Crystals of space group Cmcm that contain oxygen: band gap and formation energy

The following table holds calculated band gap and formation energy for 9 crystals of space group Cmcm that contain oxygen. CP2K 2026.2 was used with PBE for all of them.

<table>
<tr><th>crystal</th><th>band gap (eV)</th><th>formation energy (eV/atom)</th></tr>
<tr><td>MgHf2O5</td><td>5.03</td><td>-3.35</td></tr>
<tr><td>LiTaO3</td><td>3.87</td><td>-2.64</td></tr>
<tr><td>MgHfO3</td><td>3.05</td><td>-3.07</td></tr>
<tr><td>MgTi2O5</td><td>2.79</td><td>-2.95</td></tr>
<tr><td>SrSnO3</td><td>2.02</td><td>-2.07</td></tr>
<tr><td>FeAsO4</td><td>0.00</td><td>-1.04</td></tr>
<tr><td>Ti2As2O</td><td>0.00</td><td>-1.21</td></tr>
<tr><td>TiPO4</td><td>0.00</td><td>-2.45</td></tr>
<tr><td>FePO4</td><td>0.00</td><td>-1.77</td></tr>
</table>

3 crystals in the table contain magnesium. Their mean band gap is 3.62 eV. The mean for the others is 0.98 eV. As a rule, a larger band gap goes with a lower formation energy in this table. The tendency does not hold for LiTaO3 and MgHfO3. The band gap of LiTaO3 is 3.87 eV, that of MgHfO3 is 3.05 eV. The formation energy of LiTaO3 is -2.64 eV/atom, that of MgHfO3 is -3.07 eV/atom, so it is higher for LiTaO3.